### Effective electron mass, formation energy, bulk modulus and band gap across crystals that contain nitrogen

Here we give the effective electron mass, formation energy, bulk modulus and band gap for 8 crystals that contain nitrogen. These are calculated values, obtained with rev-vdW-DF2 in VASP.

<table>
<tr><th>crystal</th><th>structure</th><th>electron mass (mₑ)</th><th>formation energy (eV/atom)</th><th>bulk modulus (GPa)</th><th>band gap (eV)</th></tr>
<tr><td>AgCNO</td><td>P2_1/m</td><td>2.1</td><td>-0.2906</td><td>18</td><td>3.062</td></tr>
<tr><td>Cu2C2SN2O</td><td>Pm</td><td>1.1</td><td>-0.0672</td><td>14</td><td>1.900</td></tr>
<tr><td>Au2C2SN2O</td><td>Pm</td><td>0.9</td><td>0.0959</td><td>14</td><td>1.624</td></tr>
<tr><td>B3PN2</td><td>Cm</td><td>0.4</td><td>-0.6920</td><td>164</td><td>0.810</td></tr>
<tr><td>AlN</td><td>P-6m2</td><td>0.2</td><td>-1.1199</td><td>104</td><td>1.792</td></tr>
<tr><td>GaBAsN</td><td>Amm2</td><td>0.3</td><td>-0.2523</td><td>85</td><td>1.466</td></tr>
<tr><td>B3AsN2</td><td>R32</td><td>0.9</td><td>-0.5365</td><td>56</td><td>1.018</td></tr>
<tr><td>InBAsN</td><td>Amm2</td><td>0.2</td><td>-0.0720</td><td>68</td><td>0.755</td></tr>
</table>

Mean bulk modulus: 15 GPa for the 3 crystals that contain oxygen, 95 GPa for all others. On the whole, the higher the bulk modulus, the lower the formation energy. GaBAsN goes against the trend when set beside B3AsN2. Its bulk modulus is higher, 85 GPa against 56 GPa, while its formation energy is higher, -0.2523 eV/atom against -0.5365 eV/atom.